### Volume per atom and density of crystals that contain cadmium from calculation

Using UPET 0.3.1 with PET-OMAD-S, the volume per atom and density were calculated for 17 crystals that contain cadmium, and the table below presents them side by side. The mean atomic mass given in the table is not a result of the calculations but follows directly from the chemical formula.

```
crystal,structure,volume per atom (Å³),density (g/cm³),mean atomic mass (u)
CdSiN2,R-3m,15.4,4.536,42.1
Mg5Cd3S8,P222,23.3,3.183,44.7
Ti2CdN2,P4mm,15.8,4.973,47.2
MgCd2Se3,Cmc2_1,27.5,4.894,81.0
CdGeAs2,R3m,25.7,5.402,83.7
In2CdSnAs3P,P1,27.4,5.429,89.6
Cd2TeS,P4/mmm,23.6,6.750,96.1
Cd2Bi2S4IBr,Cm,25.2,6.450,97.8
Cd2Sn2TeSe3,P4/mmm,25.4,6.762,103.3
Cd3TeSe2,Cmc2_1,30.1,5.732,103.8
Ti2CdPb,Pmmm,19.0,9.098,103.8
Cd5Te3Se2,R3m,31.7,5.769,110.3
CdPbTeS,R3m,26.1,7.622,119.8
CdSnTe2,P4/mmm,28.7,7.030,121.6
ZnCd3HgTe5,R3m,33.0,6.237,124.1
CdPb2Te2S,P-3m1,28.5,7.894,135.7
ZnCdHg2Te4,Cm,32.8,6.896,136.2
```

Crystals with a higher mean atomic mass tend to have a larger volume per atom as well, although this is a tendency rather than a strict rule. Compare Ti2CdPb with MgCd2Se3: Ti2CdPb has the higher mean atomic mass, 103.8 u against 81.0 u, while its volume per atom of 19.0 Å³ is smaller than the 27.5 Å³ of MgCd2Se3. Of all the crystals in the table, ZnCd3HgTe5 has the largest volume per atom, at 33.0 Å³, whereas CdSiN2 has the smallest volume per atom, at 15.4 Å³.